### Density and mean nearest-neighbour distance computed for crystals of space group P2/m that contain nitrogen

The following table gives calculated density and mean nearest-neighbour distance for 6 crystals of space group P2/m that contain nitrogen. The calculations used MACE-MPA-0+D3(BJ) and were carried out with MACE. The column of mean atomic mass is computed from composition, not from the calculations.

```json
[
  {"crystal": "Sc2AlInN4", "density (g/cm³)": 5.544, "mean nearest-neighbour distance (Å)": 2.17, "mean atomic mass (u)": 35.97},
  {"crystal": "AlGa3InN5", "density (g/cm³)": 7.097, "mean nearest-neighbour distance (Å)": 2.11, "mean atomic mass (u)": 42.10},
  {"crystal": "Y3Sc2InN6", "density (g/cm³)": 5.837, "mean nearest-neighbour distance (Å)": 2.32, "mean atomic mass (u)": 46.29},
  {"crystal": "Y3Sc2GaN6", "density (g/cm³)": 5.494, "mean nearest-neighbour distance (Å)": 2.25, "mean atomic mass (u)": 42.53},
  {"crystal": "Y2AlGaN4", "density (g/cm³)": 5.961, "mean nearest-neighbour distance (Å)": 2.21, "mean atomic mass (u)": 41.32},
  {"crystal": "Y2ScInN4", "density (g/cm³)": 6.234, "mean nearest-neighbour distance (Å)": 2.33, "mean atomic mass (u)": 49.20}
]
```

Of the crystals listed, Y2ScInN4 has the largest mean nearest-neighbour distance (2.33 Å) and AlGa3InN5 the smallest (2.11 Å). The mean nearest-neighbour distance and the mean atomic mass broadly increase together: where the mean nearest-neighbour distance is larger, the mean atomic mass is usually higher. Sc2AlInN4 and AlGa3InN5 run against the tendency: with a mean nearest-neighbour distance of 2.17 Å against 2.11 Å, Sc2AlInN4 has the larger mean nearest-neighbour distance, whereas its mean atomic mass, 35.97 u against 42.10 u, is lower.

Not every crystal listed here has necessarily been made, and calculations of this kind cannot establish whether it can be. Some are known only on paper.